Using SIESTA and PBE, we determined the formation energy, volume per atom and band gap of 14 crystals that contain potassium. The table summarizes these results.

\begin{tabular}{lrrr}
\hline
crystal & formation energy (eV/atom) & volume per atom (Å³) & band gap (eV) \\
\hline
K2ZrAl2O6 (R-3m) & -2.5714 & 16.0 & 2.74 \\
K2ZrB2O6 (R-3m) & -2.6765 & 13.3 & 3.43 \\
RbKCu2O3 (R-3m) & -0.7696 & 24.5 & 0.00 \\
K2LiScCl6 (Fm-3m) & -2.2109 & 25.8 & 3.69 \\
K3SbS4 (R3c) & -1.0225 & 30.0 & 2.00 \\
KLaBi (I4/mmm) & -0.5683 & 42.0 & 0.00 \\
KVO2 (P4/mmm) & -1.0562 & 13.1 & 0.00 \\
K2ReCl2F4 (P4/mmm) & -1.7929 & 21.6 & 0.00 \\
KNbSe3 (R3m) & -0.8824 & 28.2 & 0.16 \\
KAlAgF5 (Pmmm) & -2.8232 & 15.7 & 3.23 \\
K2SnCl6 (Fm-3m) & -1.7131 & 28.5 & 2.03 \\
K2Be2SbAs (P-6m2) & -0.2824 & 25.5 & 0.64 \\
K4CdP2 (R-3m) & -0.4235 & 36.0 & 0.90 \\
K2TiMoO6 (P4/mmm) & -2.3575 & 12.4 & 0.00 \\
\hline
\end{tabular}

In general, a larger volume per atom went together with a higher formation energy, although not in every case. The tendency did not hold for K3SbS4 compared with K2Be2SbAs: with a larger volume per atom (30.0 Å³ against 25.5 Å³), K3SbS4 had a lower formation energy, -1.0225 eV/atom against -0.2824 eV/atom. Despite a similar volume per atom, 25.8 Å³ for K2LiScCl6 and 25.5 Å³ for K2Be2SbAs, their formation energy differed markedly, at -2.2109 eV/atom and -0.2824 eV/atom. The 5 crystals that contain oxygen had a mean volume per atom of 15.9 Å³, compared with 28.1 Å³ for the others. Among these crystals, the volume per atom was largest for KLaBi, with 42.0 Å³, and smallest for K2TiMoO6, with 12.4 Å³.

Calculations with PBE generally overestimate volumes slightly, which leads to slightly low densities.